## A comparison of work function and surface energy in films with (101) faces

Using VASP with PBEsol, the work function and surface energy were calculated for 10 films with (101) faces, and the results are collected in the table below.

```
crystal        crystal structure    film  work function (eV)  surface energy (J/m²)
In2Ag(101)                I4/mcm   8.7 Å               4.066                    0.6
NiW2(101)                 I4/mmm   8.9 Å               4.074                    3.3
NiRuSi4(101)              P4/mmm   9.5 Å               5.038                    1.4
TiAl(101)                 P4/mmm   9.2 Å               4.384                    1.9
Al3Cu2(101)               I4/mmm  10.9 Å               4.329                    1.3
EuCo2As2(101)             I4/mmm   7.4 Å               4.486                    1.2
PaBr4(101)              I4_1/amd   5.9 Å               4.686                    0.0
CoNiSi4(101)              P4/mmm   6.2 Å               5.055                    1.5
WMoSi4(101)               P4/mmm   8.9 Å               5.036                    2.5
CoMo(101)                 P4/mmm   8.5 Å               5.038                    2.9
```

In this table, there is no clear relation between the work function and the surface energy. A mean work function of 5.043 eV is found for the 3 crystals that contain silicon, while the other crystals have a mean of 4.438 eV.